The table below gives net spin moment per atom and work function for 8 films with (0001) faces that contain oxygen. All values were obtained from PBE calculations carried out in VASP.

| crystal | crystal structure | film | net moment per atom (μB) | work function (eV) |
|---|---|---|---|---|
| Eu2O3(0001) | P-3m1 | 6.0 Å | 2.400 | 5.288 |
| Fe2O3(0001) | R-3c | 8.9 Å | 1.157 | 3.903 |
| Pr2O3(0001) | P-3m1 | 6.0 Å | 0.800 | 3.379 |
| V2O3(0001) | R-3c | 4.8 Å | 0.800 | 3.232 |
| TiCoO3(0001) | R-3 | 4.7 Å | 0.600 | 5.356 |
| Mg3Ni2O5(0001) | – | 11 Å, Ni at the surface | 0.393 | 4.813 |
| Ni2O3(0001) | R-3c | 6.6 Å | 0.393 | 5.311 |
| PrH3O3(0001) | P6_3/m | 3.7 Å | 0.286 | 2.435 |

No systematic connection between the net spin moment per atom and the work function is apparent in these results. Among these crystals, Eu2O3(0001) has the largest net spin moment per atom, 2.400 μB, and PrH3O3(0001) the smallest, 0.286 μB.